## Calculated volume per atom, minimum optical phonon frequency, band gap and maximum zone-centre phonon frequency without LO shift of crystals of space group I-4m2

Calculated volume per atom, minimum optical phonon frequency, band gap and maximum zone-centre phonon frequency without LO shift (method LDA, code GPAW) are tabulated for 8 crystals of space group I-4m2.

| crystal | volume per atom (Å³) | min. optical phonon at Γ (cm⁻¹) | band gap (eV) | max. phonon at Γ, no LO shift (cm⁻¹) |
|---|---|---|---|---|
| In2BAsP2 | 20.25 | 45.8 | 0.000 | 571.24 |
| Sc2SeS2 | 22.74 | 31.6 | 0.271 | 386.90 |
| In3SbP2 | 27.26 | 42.7 | 0.000 | 308.31 |
| Al2GaSbAs2 | 24.27 | 65.3 | 0.974 | 371.05 |
| ZrGeO4 | 12.07 | 165.6 | 3.248 | 731.07 |
| GaIn2SbAs2 | 27.35 | 40.4 | 0.000 | 239.06 |
| Sc2SeO2 | 15.35 | 70.7 | 0.677 | 601.09 |
| GaIn2Sb3 | 31.25 | 38.9 | 0.000 | 208.04 |

The volume per atom ranges from 12.07 Å³ for ZrGeO4 to 31.25 Å³ for GaIn2Sb3. Volume per atom and maximum zone-centre phonon frequency without LO shift put the crystals in exactly opposite orders. Averaged over the 4 crystals that contain antimony, the volume per atom is 27.53 Å³, against 17.60 Å³ for the rest.

LDA tends to underestimate band gaps relative to experiment.